Calculated mean nearest-neighbour distance and density of states near the Fermi level of single layers

This table lists the mean nearest-neighbour distance and density of states near the Fermi level of 13 single layers. All values were calculated with rVV10 in the unnamed code.

| crystal | mean nearest-neighbour distance (Å) | DOS within 0.2 eV of the Fermi level (states/eV per atom) |
|---|---|---|
| FeS | 2.185 | 0.52 |
| TaWMoS6 | 2.444 | 0.33 |
| NbW2S6 | 2.445 | 0.35 |
| Nb2W2MoS10 | 2.446 | 0.39 |
| ReWTeS3 | 2.473 | 0.45 |
| TaS2 | 2.498 | 0.56 |
| HfTaNb2S8 | 2.498 | 0.39 |
| TaTeS | 2.612 | 1.04 |
| Sn2TeSeS2 | 2.707 | 0.24 |
| SiPbTeSe2 | 2.720 | 0.38 |
| Ga2GeTe4 | 2.829 | 0.28 |
| MgTiSnTe4 | 2.874 | 0.53 |
| GaGeSbTe4 | 2.904 | 0.67 |

In this set, TaTeS has the highest density of states near the Fermi level: 1.04 states/eV per atom. Sn2TeSeS2 lies at the other end, with 0.24 states/eV per atom. In this table, knowing the mean nearest-neighbour distance of a crystal tells you little about its density of states near the Fermi level. The two are not clearly linked.